Below are calculated values for 11 crystals that contain bismuth. The table gives the density and mean nearest-neighbour distance, computed with LDA in Quantum ESPRESSO. The formula alone gives the mean atomic mass. No calculation was needed for it.

```
crystal,structure,density (g/cm³),mean nearest-neighbour distance (Å),mean atomic mass (u)
Li2BiF5,I4/m,4.7,1.9066,40
Ag2BiPO6,R3,7.6,1.8660,55
BaNaZrBiO6,F-43m,6.6,2.2245,56
NaBiO3,R3c,7.2,2.1162,56
GaBiO3,R3c,9.4,1.9972,65
Sr2TaBiO6,P4/mmm,7.5,2.2019,66
TaSn2BiO6,Fm-3m,8.1,2.1819,72
GaBiN2,P3m1,8.3,2.0334,77
Bi2SeO2,I4/mmm,9.9,2.4851,106
ScBi,rock salt,8.3,2.9344,127
Bi2Te3,R-3m,8.2,3.0777,160
```

Of all crystals in the table, Bi2Te3 has the largest mean nearest-neighbour distance and Ag2BiPO6 the smallest. In general, a larger mean nearest-neighbour distance goes with a higher mean atomic mass. BaNaZrBiO6 and GaBiN2 go against this. BaNaZrBiO6 has a larger mean nearest-neighbour distance (2.2245 Å against 2.0334 Å), yet its mean atomic mass is lower (56 u against 77 u).

These calculations do not show whether all of these crystals can be made. Some exist only on paper.